**Comparing maximum zone-centre phonon frequency without LO shift, elastic constant C12 and Poisson's ratio among crystals that contain bismuth**

Using CP2K with PBE+D3(BJ), the maximum zone-centre phonon frequency without LO shift, elastic constant C12 and Poisson's ratio were calculated for 7 crystals that contain bismuth, and the results are gathered in the table.

| crystal | structure | max. phonon at Γ, no LO shift (cm⁻¹) | C12 (GPa) | Poisson's ratio |
|---|---|---|---|---|
| BiSbSe3 | R3m | 197 | 24.3 | 0.238 |
| Bi2S3 | R-3m | 270 | 27.9 | 0.237 |
| AlInBi2 | P3m1 | 278 | 29.9 | 0.304 |
| Ga2In2Bi3As | R3m | 223 | 36.8 | 0.333 |
| CsBiO2 | R-3m | 372 | 44.1 | 0.277 |
| RbBiO2 | R-3m | 384 | 44.9 | 0.270 |
| KBiO2 | R-3m | 395 | 47.1 | 0.263 |

There is a general trend for the maximum zone-centre phonon frequency without LO shift to be higher where the elastic constant C12 is higher. Not every crystal follows this pattern. Compare Ga2In2Bi3As and Bi2S3, whose elastic constant C12 values are 36.8 GPa and 27.9 GPa, respectively. Although the elastic constant C12 of Ga2In2Bi3As is higher, its maximum zone-centre phonon frequency without LO shift (223 cm⁻¹) is lower than that of Bi2S3 (270 cm⁻¹). Among these crystals, KBiO2 has the highest maximum zone-centre phonon frequency without LO shift at 395 cm⁻¹, while BiSbSe3 has the lowest at 197 cm⁻¹. The mean maximum zone-centre phonon frequency without LO shift is 384 cm⁻¹ among the 3 crystals that contain oxygen and 242 cm⁻¹ among the rest.